Crystals of space group Cmcm compared by minimum direct gaps

Below you'll find minimum direct gaps for 10 crystals of space group Cmcm. These are calculated values (PBEsol, run in the unnamed plane-wave code). Mean atomic mass is just worked out from the formula, so it isn't a computed result like the other columns.

| crystal | mean atomic mass (u) | minimum direct gap (eV) |
|---|---|---|
| Si | 28.1 | 0.5 |
| Ag2S | 82.6 | 0.9 |
| Rb2PdP2 | 67.9 | 1.1 |
| TlPO4 | 49.9 | 1.2 |
| WO3 | 58.0 | 1.4 |
| TlSnI3 | 140.8 | 1.5 |
| Ga2O3 | 37.5 | 1.5 |
| TiAl2O5 | 22.7 | 3.3 |
| C | 12.0 | 3.5 |
| CsSrI3 | 120.2 | 3.8 |

Comparing the minimum direct gap with the mean atomic mass across the table, there is no clear pattern. The minimum direct gap ranges from 0.5 eV for Si up to 3.8 eV for CsSrI3.